Calculations with WC in Quantum ESPRESSO 7.5 were carried out for 12 crystals that contain indium. The resulting effective electron mass, density and mean nearest-neighbour distance are summarized in the table.

```
crystal      structure  electron mass (mₑ)  density (g/cm³)  mean nearest-neighbour distance (Å)
InTlAg2I4         I422                0.38            6.861                                 3.01
ZnIn4CdO8        F-43m                0.17            6.833                                 2.12
ScInN2          P4/mmm                0.10            6.508                                 2.28
GaInCu2O4        P-3m1                0.47            6.370                                 1.90
InAgI2          I4/mcm                0.36            6.327                                 3.00
AlInO3             R-3                0.27            5.972                                 1.94
InAlN2            P3m1                0.14            5.460                                 1.95
InAlSb2           P3m1                0.04            5.034                                 2.71
InP        zinc blende                0.04            4.765                                 2.55
AlIn3P4          P-43m                0.10            4.278                                 2.44
AlInP2           P-4m2                0.33            3.717                                 2.42
Al3InP4          P-43m                0.47            3.077                                 2.39
```

No clear relation between mean nearest-neighbour distance and effective electron mass is apparent in this table.